The values in the table are computed ones: the band gap and mean nearest-neighbour distance of 10 crystals of space group P-4m2 that contain nitrogen, from r2SCAN runs in GPAW. The mean atomic mass is included for reference and is simply worked out from the formula of each crystal.

| crystal | band gap (eV) | mean atomic mass (u) | mean nearest-neighbour distance (Å) |
|---|---|---|---|
| Al3BP2N2 | 0.751 | 22.7 | 1.960 |
| GaAlN2 | 3.352 | 31.2 | 1.913 |
| NaTiCuN2 | 1.284 | 32.5 | 2.119 |
| Al2AsN | 0.000 | 35.7 | 2.093 |
| InAlN2 | 1.551 | 42.5 | 1.977 |
| RbScZnN2 | 1.119 | 44.8 | 2.295 |
| NaCuSnN2 | 0.000 | 46.7 | 2.239 |
| Ga2AsN | 0.000 | 57.1 | 2.147 |
| In2SbN | 0.000 | 91.4 | 2.389 |
| Hf8N5 | 0.000 | 115.2 | 2.216 |

Crystals with a higher mean atomic mass tend to have a smaller band gap, though this is not a strict rule. Compare InAlN2 with Al3BP2N2. Although InAlN2 has a higher mean atomic mass (42.5 u versus 22.7 u), its band gap is larger (1.551 eV versus 0.751 eV). The mean band gap is 1.413 eV among the 4 crystals that contain aluminium and 0.401 eV among the rest.